### The minimum direct gaps of crystals that contain fluorine

Using Quantum ESPRESSO and the r2SCAN method, we computed the minimum direct gaps for 10 crystals that contain fluorine, and the table gathers them in one place. The atomic positions and cell shapes come from an earlier relaxation with PBEsol, a different method from the one used for the values themselves. Unlike the other columns, the mean atomic mass requires no calculation of the crystal. The formula alone fixes it.

```
crystal         structure  minimum direct gap (eV)  mean atomic mass (u)
Cu4NF               P-43m                    0.154                  47.9
BaLiF3   cubic perovskite                    7.491                  40.3
CsF             rock salt                    6.215                  76.0
MgCdHF3              Cmcm                    5.196                  32.5
NaClF2               R-3m                    3.843                  24.1
NaBrF              I4/mmm                    1.511                  40.6
KF              rock salt                    6.912                  29.0
Rb2HgF4            I4/mmm                    3.826                  63.9
MnF2               rutile                    3.359                  31.0
K2HgF4             I4/mmm                    3.835                  50.7
```

The largest minimum direct gap belongs to BaLiF3 (7.491 eV), while Cu4NF has the smallest (0.154 eV). The mean atomic mass does not appear to follow the minimum direct gap in any clear way for this set of crystals. Although NaClF2 and K2HgF4 share almost the same minimum direct gap, 3.843 eV and 3.835 eV, the mean atomic mass of NaClF2 is 24.1 u and that of K2HgF4 is 50.7 u.